**Computed minimum direct gap, density and mean nearest-neighbour distance for a set of crystals that contain lanthanum**

In this example, 18 crystals that contain lanthanum are compared. Their minimum direct gap, density and mean nearest-neighbour distance were calculated with r2SCAN, using VASP 6.6.1.

| crystal | structure | minimum direct gap (eV) | density (g/cm³) | mean nearest-neighbour distance (Å) |
|---|---|---|---|---|
| La2Hf2O7 | Fd-3m | 4.887 | 8.00 | 2.1486 |
| LaLu5Al2O12 | Cm | 4.728 | 8.12 | 1.9766 |
| LaYH6O6 | P-6 | 4.281 | 4.18 | 1.1840 |
| BaLaAlO4 | I4mm | 3.263 | 6.42 | 2.1292 |
| LaI3 | Fm-3m | 1.607 | 6.18 | 3.5666 |
| LaAg2BiSe2O2 | P4mm | 0.842 | 7.98 | 2.5567 |
| LaYSc2O6 | R32 | 4.549 | 5.31 | 2.1249 |
| CsLaSn2O6 | P4/mmm | 2.061 | 7.19 | 2.2172 |
| LaYO3 | Cm | 4.128 | 6.02 | 2.3017 |
| LaLuAl2O6 | R32 | 5.439 | 7.38 | 1.9801 |
| La2ScAlS6 | P4/mmm | 1.624 | 4.14 | 2.5398 |
| La3SiI5 | P-1 | 0.535 | 4.68 | 3.0159 |
| LaTaN2O | Fmmm | 1.100 | 9.19 | 2.1479 |
| La2SiGeO7 | Cm | 4.929 | 4.86 | 1.8109 |
| Ba2LaNbO6 | Fm-3m | 3.575 | 6.07 | 2.2486 |
| LaCuO2 | R-3m | 2.791 | 5.38 | 1.9636 |
| La2Mn2Se2O3 | I4/mmm | 1.580 | 6.10 | 2.3661 |
| NaLaHf2O6 | Fm-3m | 3.367 | 7.54 | 2.2066 |

It can be seen that mean nearest-neighbour distance and minimum direct gap mostly run in opposite directions: the crystals with a larger mean nearest-neighbour distance usually have a smaller minimum direct gap. Not all crystals follow the trend, as La2Hf2O7 and LaCuO2 show. The mean nearest-neighbour distance is larger for La2Hf2O7 (2.1486 Å versus 1.9636 Å), but the minimum direct gap of La2Hf2O7, 4.887 eV, is larger than that of LaCuO2, 2.791 eV. Another exception is seen when LaYO3 is compared with LaTaN2O. Although the mean nearest-neighbour distance of LaYO3 is larger (2.3017 Å versus 2.1479 Å), the minimum direct gap of LaYO3 is larger, with 4.128 eV against 1.100 eV. Of all crystals in the table, LaLuAl2O6 has the largest minimum direct gap, 5.439 eV, while La3SiI5 has the smallest minimum direct gap, 0.535 eV. A mean minimum direct gap of 3.435 eV is found for the 15 crystals that contain oxygen, and one of 1.255 eV for all the others. If BaLaAlO4 is compared with LaTaN2O, almost equal values of mean nearest-neighbour distance are found, 2.1292 Å and 2.1479 Å. The minimum direct gap is clearly different, though: 3.263 eV and 1.100 eV.